## Surface energy, work function and mean nearest-neighbour distance for a set of films that contain platinum

The following table summarises the surface energy, work function and mean nearest-neighbour distance of 7 films that contain platinum, each calculated with PBEsol as implemented in VASP 6.6.1.

| crystal | crystal structure | film | surface energy (J/m²) | work function (eV) | mean nearest-neighbour distance (Å) |
|---|---|---|---|---|---|
| PdPtSi(10-10) | P-62m | 16.7 Å | 1.9 | 4.9 | 2.4194 |
| CoPt(10-10) | R-3m | 4.6 Å | 2.3 | 5.2 | 2.4441 |
| PtAs(11-20) | NiAs type | 3.9 Å | 0.4 | 4.4 | 2.4809 |
| NiPtRu2(11-20) | P3m1 | 6.7 Å | 3.0 | 4.8 | 2.4859 |
| CuPt2W(110) | P4/mmm | 3.9 Å | 2.6 | 5.1 | 2.6019 |
| PtSn(10-10) | NiAs type | 14.3 Å | 1.1 | 4.4 | 2.7020 |
| SrIn2Pt(001) | Cmcm | 7.9 Å | 1.0 | 3.7 | 2.8091 |

Looking down the table, one sees that the work function mostly follows the surface energy: crystals with a higher surface energy usually have a larger work function. A comparison of NiPtRu2(11-20) with CoPt(10-10) runs against this tendency: NiPtRu2(11-20) has a higher surface energy (3.0 J/m² against 2.3 J/m²), and yet its work function, 4.8 eV, is smaller than the 5.2 eV of CoPt(10-10). The largest work function in the table belongs to CoPt(10-10), with 5.2 eV, and the smallest work function to SrIn2Pt(001), with 3.7 eV.